Table of mean nearest-neighbour distance, density and formation energy for crystals of four elements

SevenNet-l3i5 calculations in SevenNet gave the mean nearest-neighbour distance, density and formation energy listed here for 11 crystals of four elements. Unlike the other columns, the mean atomic mass followed directly from the formula.

| crystal | mean nearest-neighbour distance (Å) | density (g/cm³) | formation energy (eV/atom) | mean atomic mass (u) |
|---|---|---|---|---|
| Zn3HgTe3S (Pmm2) | 2.556 | 5.9 | -0.42 | 101.4 |
| Cs2TlBiCl6 (Fm-3m) | 3.031 | 3.8 | -1.49 | 89.2 |
| Ti2Ni3PtSi2 (Pm) | 2.443 | 8.3 | -0.72 | 65.4 |
| Ti2SnPb3O9 (P4/mmm) | 2.150 | 8.3 | -1.97 | 65.3 |
| Ga2InAsP2 (Cm) | 2.432 | 4.6 | -0.34 | 65.2 |
| Ba2TiPbO6 (P4/mmm) | 2.212 | 7.0 | -2.37 | 62.6 |
| Ba2TiSnO6 (Fm-3m) | 2.195 | 6.4 | -2.65 | 53.7 |
| Al6CoCu4Rh (P2/m) | 2.489 | 5.8 | -0.34 | 48.2 |
| Al8SbAs3P4 (R3m) | 2.420 | 3.1 | -0.50 | 42.9 |
| HfTi2GeO8 (Pm) | 1.854 | 3.7 | -2.74 | 39.6 |
| MgAl4CdO8 (F-43m) | 1.961 | 4.3 | -2.69 | 26.6 |

- The mean nearest-neighbour distance ranged from 1.854 Å for HfTi2GeO8 to 3.031 Å for Cs2TlBiCl6.
- A tendency showed between mean nearest-neighbour distance and formation energy: the two mostly rose together.
- Against this tendency, Cs2TlBiCl6 had a larger mean nearest-neighbour distance than Ga2InAsP2 (3.031 Å and 2.432 Å) but a lower formation energy (-1.49 eV/atom and -0.34 eV/atom).